## Crystals that contain phosphorus: mean nearest-neighbour distance, density and formation energy

Below are mean nearest-neighbour distance, density and formation energy of 10 crystals that contain phosphorus. All values come from PBE+D3(BJ) calculations in VASP.

```
crystal    structure  mean nearest-neighbour distance (Å)  density (g/cm³)  formation energy (eV/atom)
Cu2PBr          P3m1                                 2.33              5.3                      -0.062
As2PI           P3m1                                 2.65              5.6                       0.000
Cd2PCl          P3m1                                 2.54              4.4                      -0.333
NbInP2Cl2       P2/m                                 2.53              4.3                      -0.296
GaCuPCl         Pmm2                                 2.35              4.0                      -0.169
As2PCl          P3m1                                 2.53              4.4                      -0.054
AlPTe4          I222                                 2.54              5.2                       0.030
Cd2SbPTe6         Cm                                 2.74              6.4                      -0.010
Zn2PBr           R3m                                 2.36              4.3                      -0.408
As2PBr          P3m1                                 2.58              5.1                      -0.040
```

A higher density generally goes with a higher formation energy in this set. The trend does not hold for Cu2PBr and As2PBr. With 5.3 g/cm³ against 5.1 g/cm³, the density of Cu2PBr is higher, while its formation energy, -0.062 eV/atom against -0.040 eV/atom, is lower. A further deviation concerns Cd2PCl and GaCuPCl. Although Cd2PCl has the higher density (4.4 g/cm³, compared with 4.0 g/cm³ for GaCuPCl), its formation energy is lower, at -0.333 eV/atom compared with -0.169 eV/atom for GaCuPCl. Averaged over the 3 crystals that contain arsenic, the formation energy is -0.031 eV/atom. For the rest it is -0.178 eV/atom.